Calculations with r2SCAN in VASP 6.6.1 yield the maximum atomic spin moment and gap between filled and empty levels of 13 point defects in crystals that contain aluminium, which the table collects. The geometries come from an earlier relaxation with PBE.

| crystal | crystal structure | defect | max. spin moment of an atom (μB) | gap between filled and empty levels (eV) |
|---|---|---|---|---|
| Al2AsP | P-4m2 | As vacancy, cell of 31 atoms | 0.04 | 0.2 |
| YSc2Al2N5 | C2/m | H interstitial, cell of 31 atoms | 0.13 | 0.2 |
| AlBN2 | – | N vacancy (next to 2 B), sheet, cell of 31 atoms | 0.18 | 1.2 |
| Zn2Al3InO8 | Cm | Al vacancy (site 1 of 3), cell of 27 atoms | 0.55 | 0.0 |
| GaAl3N4 | Cm | N vacancy (site 6 of 8), cell of 31 atoms | 0.15 | 0.0 |
| AlGaS3 | C2/m | Ga vacancy, cell of 29 atoms | 0.35 | 0.4 |
| Al3InAs2P2 | Pm | Sn-doped, +2.4% biaxial strain in the (001) plane, cell of 32 atoms | 0.20 | 0.0 |
| AlGaSbAs | Pmm2 | 12.5% Fe | 3.51 | 0.2 |
| Al5BN6 | R3 | B vacancy, cell of 47 atoms | 0.45 | 1.0 |
| InAlN2 | Cm | Zn-doped, cell of 36 atoms | 0.20 | 0.0 |
| Al2SbAs | Cm | Sb vacancy (site 1 of 2), cell of 31 atoms | 0.13 | 0.5 |
| AlBSbAs | R3m | H interstitial, cell of 29 atoms | 0.27 | 0.4 |
| Al2GaP3 | Cm | Ga vacancy (site 2 of 2), cell of 23 atoms | 0.27 | 0.5 |

The largest maximum atomic spin moment in the table belongs to AlGaSbAs with 12.5% Fe, the smallest maximum atomic spin moment to the As vacancy in Al2AsP. The table shows no clear relation between gap between filled and empty levels and maximum atomic spin moment. The 3 crystals that contain antimony have a mean maximum atomic spin moment of 1.30 μB, the others one of 0.25 μB.